### Elastic constant C11, Debye temperature and formation energy across crystals of space group Pm-3m, computed values

This report covers 10 crystals of space group Pm-3m. Their elastic constant C11, Debye temperature and formation energy were obtained from PBE calculations carried out with VASP.

| crystal | C11 (GPa) | elastic Debye temperature (K) | formation energy (eV/atom) |
|---|---|---|---|
| GaCd3C | 74.63 | 162.95 | 0.738 |
| Sc3AlGe | 168.52 | 395.09 | −0.141 |
| ScIn3N4 | 263.79 | 523.10 | −0.195 |
| ScGa3N4 | 309.34 | 690.84 | −0.398 |
| Ti3TlN | 185.17 | 292.43 | −0.758 |
| La3InN | 127.07 | 276.55 | −0.889 |
| ScAl3N4 | 393.82 | 1049.59 | −1.242 |
| Zr3NbN4 | 579.21 | 648.41 | −1.561 |
| Hf3TiN4 | 578.72 | 552.78 | −1.738 |
| BaSr3F8 | 107.57 | 332.04 | −3.922 |

The Debye temperature spans the range from 162.95 K for GaCd3C to 1049.59 K for ScAl3N4. Most crystals with a higher elastic constant C11 also show a higher Debye temperature, but this holds as a tendency rather than a rule. The tendency does not hold for Zr3NbN4 and ScAl3N4. The elastic constant C11 of Zr3NbN4 is higher, 579.21 GPa compared with 393.82 GPa, but its Debye temperature, 648.41 K, is lower than that of ScAl3N4, 1049.59 K.